### A table of point defects in crystals that contain chlorine with their gap between filled and empty levels and maximum shift of a host atom

We consider 10 point defects in crystals that contain chlorine. Their gap between filled and empty levels and maximum shift of a host atom, given in the table, are results of PBE+D3(BJ) calculations carried out in the unnamed plane-wave code.

\begin{tabular}{lrrrr}
\hline
crystal & crystal structure & defect & gap between filled and empty levels (eV) & max. shift of a host atom (Å) \\
\hline
CdCl2 & R-3m & Cl interstitial, cell of 49 atoms & 0.64 & 1.9 \\
Zr2TiSnN4Cl4 & Fmm2 & Zr interstitial, cell of 37 atoms & 0.63 & 0.9 \\
ScCl3 & R-3 & Cl vacancy, +1.5\% biaxial strain in the (0001) plane, cell of 31 atoms & 0.04 & 0.4 \\
ZrPCl & P3m1 & Cl vacancy, +2.4\% biaxial strain in the (0001) plane, cell of 26 atoms & 0.00 & 0.2 \\
HfNCl & R-3m & Hf interstitial, +1.6\% biaxial strain in the (0001) plane, cell of 25 atoms & 0.00 & 0.2 \\
AlCl3 & C2/m & Cl vacancy (site 2 of 2), +2.4\% biaxial strain in the (001) plane, cell of 31 atoms & 0.98 & 0.2 \\
LiBiBr2Cl2 & Cmmm & Br-on-Cl antisite, cell of 24 atoms & 2.28 & 0.2 \\
MgCl2 & CdI2 type & Mg vacancy, cell of 26 atoms & 0.00 & 0.1 \\
Ta2Br5Cl3 & Cm & Li interstitial, cell of 31 atoms & 0.00 & 0.1 \\
Nb2Br5Cl3 & Cm & Br-on-Cl antisite (site 2 of 3), cell of 30 atoms & 0.79 & 0.0 \\
\hline
\end{tabular}

The mean gap between filled and empty levels is 1.02 eV among the 3 crystals that contain bromine and 0.33 eV among the rest. For these crystals, knowing the maximum shift of a host atom tells us little about the gap between filled and empty levels.